## Calculated minimum direct gap, volume per atom, density and formation energy of crystals of space group R3m

This table records the minimum direct gap, volume per atom, density and formation energy calculated for 18 crystals of space group R3m. CP2K was used with LDA throughout.

```
crystal	minimum direct gap (eV)	volume per atom (Å³)	density (g/cm³)	formation energy (eV/atom)
Si7Sn3	0.27	23.25	3.95	0.1384
SbAsTe2Se	0.26	27.38	6.44	-0.1182
InAs3Se3S3	0.23	20.93	5.34	-0.2619
Ga2In3P5	0.51	22.81	4.65	-0.2685
Tl3SbSe3	0.69	28.17	8.18	-0.2707
Cd4PbTe4Se	0.52	34.10	6.07	-0.3145
Al2Ga5As5P2	0.85	21.51	4.63	-0.3986
Al7SbAs5P	0.84	22.79	3.73	-0.4504
Al5SbAs2P2	0.79	22.48	3.46	-0.4507
AgGaS2	0.61	18.18	5.52	-0.4622
Al4GaAs5	1.30	22.30	4.11	-0.4656
GaSe	0.72	23.68	5.21	-0.5679
Zn3Cd2Se5	0.61	23.99	5.65	-0.5973
ZnCdSeS	0.98	22.89	5.24	-0.6869
Al2In2BN5	0.94	11.26	5.38	-0.7225
Mg5Te4S	1.61	30.76	3.58	-0.9033
Al2Ga3N5	2.47	10.81	5.12	-1.1818
PbTiO3	2.18	11.95	8.42	-2.5847
```

Crystals with a higher formation energy mostly had a smaller minimum direct gap. The tendency did not hold for Al2Ga5As5P2 and Zn3Cd2Se5. Al2Ga5As5P2 had a formation energy of -0.3986 eV/atom and a minimum direct gap of 0.85 eV, while Zn3Cd2Se5 had -0.5973 eV/atom and 0.61 eV, so the higher formation energy came with the larger minimum direct gap.

Of the crystals in the table, 7 contain selenium. Their minimum direct gap averaged 0.57 eV, whereas the others averaged 1.12 eV. The largest minimum direct gap in the table, 2.47 eV, was found for Al2Ga3N5. The smallest, 0.23 eV, was found for InAs3Se3S3.